Calculated band gaps are tabulated for 11 crystals of space group Cm that contain oxygen. Calculations were done with TPSS in VASP. Prior to these calculations, all structures had been relaxed with PBEsol. The mean atomic mass is given by the chemical formula alone and was not calculated.

| crystal | band gap (eV) | mean atomic mass (u) |
|---|---|---|
| Ti3GeO8 | 2.53 | 29 |
| ZrTi3O8 | 2.38 | 30 |
| NbVO5 | 1.78 | 32 |
| Mg2GeSnO6 | 0.54 | 34 |
| MgZn2O3 | 1.62 | 34 |
| ScAlGaInO6 | 2.58 | 35 |
| Sc2GaInO6 | 3.52 | 37 |
| AlInO3 | 2.14 | 38 |
| In2SiGeO7 | 2.72 | 40 |
| BaSrTi2O6 | 2.03 | 42 |
| ZrTi2Pb3O9 | 2.17 | 64 |

The band gap and the mean atomic mass appear unrelated here. Of all entries, Sc2GaInO6 has the largest band gap (3.52 eV) and Mg2GeSnO6 the smallest (0.54 eV).

Calculations like these leave open whether all of the crystals can be made. Some of them are only known on paper.